## Results for point defects in crystals that contain silicon: maximum shift of a host atom and defect formation energy

This table records the maximum shift of a host atom and defect formation energy obtained for 15 point defects in crystals that contain silicon. All values were calculated with r2SCAN in the unnamed code.

| crystal | crystal structure | defect | max. shift of a host atom (Å) | defect formation energy (eV) |
|---|---|---|---|---|
| TaSi5C6 | P3m1 | Si vacancy (site 2 of 5), cell of 47 atoms | 0.248 | 5.8 |
| MgZnSiO4 | Imma | Si-on-Mg antisite, cell of 28 atoms | 0.407 | 5.3 |
| TaSiAs | P4/nmm | Si-on-Ta antisite, cell of 24 atoms | 0.098 | 4.7 |
| HfReSi | P-62m | Si vacancy (9-fold site), cell of 26 atoms | 0.047 | 4.4 |
| HfSi4C5 | I-4 | C vacancy (next to 4 Si), cell of 39 atoms | 0.143 | 4.2 |
| RuSi | CsCl type | C interstitial, cell of 33 atoms | 0.325 | 3.9 |
| Si11Ge3 | Cm | Ge vacancy (site 2 of 3), cell of 55 atoms | 0.439 | 3.8 |
| TaWSi4 | C2/m | Si vacancy (next to 5 Si, 3 Ta and 2 W), cell of 35 atoms | 0.085 | 2.9 |
| SiGe3 | P-4m2 | Cu interstitial, cell of 33 atoms | 0.051 | 2.1 |
| Ti4Si3Ge | P2/m | Ti vacancy (site 1 of 2), cell of 31 atoms | 0.224 | 1.8 |
| LaSi | Pnma | La vacancy, cell of 31 atoms | 0.106 | 1.4 |
| Ti3WSi3Ge | Pm | Ge-on-W antisite, cell of 32 atoms | 0.481 | 1.2 |
| Pd2Si | Pnma | Pd-on-Si antisite, cell of 24 atoms | 0.644 | 0.3 |
| SiGe2Pb | P3m1 | Si-on-Ge antisite (next to 1 Pb and 3 Si), cell of 32 atoms | 0.045 | 0.2 |
| ZrTi3Si4 | Pm | Zr-on-Ti antisite (site 2 of 3), cell of 32 atoms | 0.073 | -0.1 |

Comparing maximum shift of a host atom with defect formation energy for these crystals gave no clear tendency in either direction. The Pd-on-Si antisite in Pd2Si had the largest maximum shift of a host atom in the table (0.644 Å), and the Si-on-Ge antisite in SiGe2Pb had the smallest maximum shift of a host atom (0.045 Å).